Values of formation energy and mean nearest-neighbour distance for crystals of space group Pm

This table lists the formation energy and mean nearest-neighbour distance of 8 crystals of space group Pm, calculated with r2SCAN+D3(BJ) in VASP. Unlike the other columns, the mean atomic mass is simply worked out from each formula.

\begin{tabular}{lrrr}
\hline
crystal & formation energy (eV/atom) & mean atomic mass (u) & mean nearest-neighbour distance (Å) \\
\hline
ScTaS6 & -1.2134 & 52.28 & 2.2842 \\
Hf2Sn2Se3S5 & -1.0920 & 82.63 & 2.5737 \\
Hf2WMoSe3S5 & -1.0885 & 86.17 & 2.4816 \\
ZrSnSe2S2 & -1.0489 & 72.00 & 2.5913 \\
HfSnSe3S & -1.0127 & 94.36 & 2.6126 \\
NbWSe2S2 & -0.9550 & 83.13 & 2.4585 \\
TaW3Te5Se3 & -0.3344 & 133.95 & 2.6402 \\
WMo3Te7S & -0.2850 & 116.41 & 2.6798 \\
\hline
\end{tabular}

Crystals with a higher mean atomic mass tend to have a larger mean nearest-neighbour distance as well. Not every pair fits. The mean atomic mass of Hf2WMoSe3S5 is higher than that of ZrSnSe2S2 (86.17 u against 72.00 u), and still the mean nearest-neighbour distance of Hf2WMoSe3S5 is smaller (2.4816 Å against 2.5913 Å). The largest mean nearest-neighbour distance in the table belongs to WMo3Te7S, at 2.6798 Å, and the smallest mean nearest-neighbour distance belongs to ScTaS6, at 2.2842 Å.